Table of effective electron mass and band gap for crystals that contain cadmium

For 9 crystals that contain cadmium, the effective electron mass and band gap were calculated with rSCAN using GPAW 26.7.0, and the results are collected below. The geometries come from a prior relaxation with PBEsol. The listed mean atomic mass derives from composition alone, not from the calculations.

| crystal | electron mass (mₑ) | mean atomic mass (u) | band gap (eV) |
|---|---|---|---|
| ZnAl4CdO8 (F-43m) | 0.35 | 29.55 | 3.86 |
| ZnGa4CdO8 (F-43m) | 0.24 | 41.76 | 2.58 |
| BeCdSeS (P3m1) | 0.21 | 58.11 | 2.40 |
| MgCdTe2 (P-4m2) | 0.15 | 97.98 | 2.03 |
| MgZnCd2Te4 (Pmm2) | 0.13 | 103.11 | 1.72 |
| ZnIn4CdO8 (F-43m) | 0.20 | 54.65 | 1.67 |
| MgZnCd2Te4 (P3m1) | 0.14 | 103.11 | 1.52 |
| ZnCdTe2 (P-4m2) | 0.10 | 108.25 | 1.41 |
| CdSe (zinc blende) | 0.09 | 95.69 | 1.03 |

In most cases, the larger the band gap, the larger the effective electron mass. MgCdTe2 runs against this trend: its band gap is larger than that of ZnIn4CdO8 (2.03 eV against 1.67 eV), yet its effective electron mass is smaller (0.15 mₑ against 0.20 mₑ). The mean effective electron mass is 0.26 mₑ among the 3 crystals that contain oxygen and 0.14 mₑ among the rest.